The table lists densities of states near the Fermi level for 10 crystals of three elements, calculated with PBE+D3(BJ) in CP2K 2026.2. The calculations use structures relaxed earlier with PBEsol. The column of mean atomic mass follows directly from each formula.

| crystal | DOS within 0.2 eV of the Fermi level (states/eV per atom) | mean atomic mass (u) |
|---|---|---|
| NaAg4Bi2 (R-3m) | 0.28 | 124.6 |
| CaHgBr3 (R3c) | 0.47 | 96.1 |
| BaCu2As2 (I4/mmm) | 0.44 | 82.9 |
| CaHgF3 (R3c) | 0.42 | 59.5 |
| Ba2CuO3 (Immm) | 0.11 | 64.4 |
| LiCdAg2 (Heusler) | 0.29 | 83.8 |
| SrIn2Ag (P4/mmm) | 0.36 | 106.3 |
| NaAg4P2 (R-3m) | 0.28 | 73.8 |
| CuAuSn2 (Imm2) | 0.31 | 124.5 |
| In4CuAg (I422) | 0.38 | 105.1 |

The highest density of states near the Fermi level belongs to CaHgBr3, at 0.47 states/eV per atom. The lowest belongs to Ba2CuO3, at 0.11 states/eV per atom. The data show no clear dependence of mean atomic mass on density of states near the Fermi level.